The table lists elastic constant C33 and maximum zone-centre phonon frequency without LO shift for 10 crystals of space group P3m1, calculated with SevenNet-l3i5 in SevenNet. Such calculations do not establish that each crystal can be made, and some of them exist only on paper.

| crystal | C33 (GPa) | max. phonon at Γ, no LO shift (cm⁻¹) |
|---|---|---|
| CrMoCN | 928 | 855.84 |
| TaV2MoCN3 | 757 | 723.39 |
| ZrMoCN | 389 | 540.18 |
| Si3Pb4C | 65 | 444.37 |
| Ta2CrWP4 | 364 | 417.12 |
| TiAlCo8Mo2 | 303 | 402.63 |
| Fe3Co10Pt | 363 | 382.48 |
| Al3CoCu | 247 | 356.06 |
| ZrGe3Sn4 | 105 | 238.90 |
| In3Ni2Cu3Pd4 | 215 | 206.93 |

- With 855.84 cm⁻¹, CrMoCN tops the table in maximum zone-centre phonon frequency without LO shift. At the bottom is In3Ni2Cu3Pd4, with 206.93 cm⁻¹.
- Crystals whose elastic constant C33 is higher tend to have a higher maximum zone-centre phonon frequency without LO shift as well.
- This does not hold for Fe3Co10Pt and Si3Pb4C. Although Fe3Co10Pt has the higher elastic constant C33 (363 GPa against 65 GPa), its maximum zone-centre phonon frequency without LO shift of 382.48 cm⁻¹ is lower than the 444.37 cm⁻¹ of Si3Pb4C.